## Change in volume per atom and distance to the site's neighbours of manganese-doped crystals

Below are the change in volume per atom and distance to the site's neighbours of 9 manganese-doped crystals, all calculated in LAMMPS at the rigid-ion Morse level.

| crystal | crystal structure | defect | change in volume (%) | mean distance to neighbours (Å) |
|---|---|---|---|---|
| ZnO | zinc blende | Mn-doped, cell of 54 atoms | 0.637 | 2.050 |
| MgGeO3 | R-3 | Mn-doped, cell of 40 atoms | 0.770 | 2.201 |
| MgZn2O3 | P6_3mc | Mn-doped, cell of 36 atoms | 0.954 | 2.071 |
| MgZnO2 | P-4m2 | Mn-doped, cell of 32 atoms | 1.093 | 2.067 |
| MgZn3O4 | Amm2 | Mn-doped, cell of 32 atoms | 1.099 | 2.068 |
| Cr2CoO4 | spinel | Mn-doped, cell of 28 atoms | 1.106 | 2.029 |
| MgZn4O5 | R3m | Mn-doped, cell of 30 atoms | 1.150 | 2.063 |
| Mg2Zn3O5 | Cm | Mn-doped, cell of 30 atoms | 1.154 | 2.067 |
| NiO | R-3m | Mn-doped, cell of 28 atoms | 1.244 | 2.147 |

Mn-doped NiO has the largest change in volume per atom in the table, 1.244 %, and Mn-doped ZnO the smallest, 0.637 %. These data show no clear trend of distance to the site's neighbours with change in volume per atom.